## Crystals of space group P4mm that contain platinum: densities of states near the Fermi level

For 13 crystals of space group P4mm that contain platinum we calculated the densities of states near the Fermi level with r2SCAN, using VASP, and collected the results in the table below. The crystal structures were relaxed beforehand with a different method, PBE. The column with the mean atomic mass was not calculated. It is simply worked out from the chemical formula.

| crystal | mean atomic mass (u) | DOS within 0.2 eV of the Fermi level (states/eV per atom) |
|---|---|---|
| Au5Pt3 | 196.3 | 0.609 |
| MnPdPt2 | 137.9 | 0.798 |
| Cd3CoAgPt3 | 136.2 | 0.385 |
| Mn2PdPt | 102.8 | 0.826 |
| MnFeCoPt | 91.2 | 0.447 |
| Al2CoPtRu2 | 85.0 | 0.517 |
| Co2Cu4PdPt | 84.2 | 0.587 |
| Al3CuAg3Pt | 82.9 | 0.248 |
| Al3CuPtRh3 | 81.0 | 0.224 |
| FeNi4Cu2Pt | 76.6 | 0.835 |
| FeCo2Ni4Pt | 75.4 | 0.813 |
| Ni3PtSi2Ge2 | 71.6 | 0.309 |
| Al3Ni3CuPt | 64.5 | 0.417 |

Knowing the density of states near the Fermi level of a crystal in this table tells you little about its mean atomic mass. The density of states near the Fermi level ranges from 0.224 states/eV per atom for Al3CuPtRh3 to 0.835 states/eV per atom for FeNi4Cu2Pt.